Calculated volume per atom and density for crystals of space group P6/mmm

The following table covers 14 crystals of space group P6/mmm. It shows their calculated volume per atom and density, obtained with PBE in VASP. Keep in mind that the mean atomic mass is fixed by the formula. It is not an outcome of the calculations.

```
crystal,volume per atom (Å³),density (g/cm³),mean atomic mass (u)
Tl2Pb,31.85,10.7,205.32
CuRu4,21.45,7.2,93.57
FeB2,7.24,5.9,25.82
CuSn4,36.02,5.0,107.68
Mg3Zn2O,20.25,3.0,36.61
TiB2H2,7.93,3.0,14.30
Sc3B2P,17.86,2.9,31.24
MoSi5,23.36,2.8,39.40
TiH6,4.77,2.7,7.70
Na6Cd2Mo,32.03,2.6,50.97
Ca4YB4,23.25,2.3,32.50
Ca2P,29.64,2.1,37.04
C4N,10.65,1.9,12.41
MgH4,6.88,1.4,5.67
```

Sorting the rows by mean atomic mass reveals a pattern. Crystals whose mean atomic mass is higher tend to have a volume per atom that is larger, though not in every case. CuRu4 and Ca2P go against this tendency. CuRu4 has the higher mean atomic mass of the two (93.57 u and 37.04 u), but its volume per atom of 21.45 Å³ is smaller than that of Ca2P, which is 29.64 Å³. The largest volume per atom in this set belongs to CuSn4, and the smallest volume per atom belongs to TiH6. Their values are 36.02 Å³ and 4.77 Å³.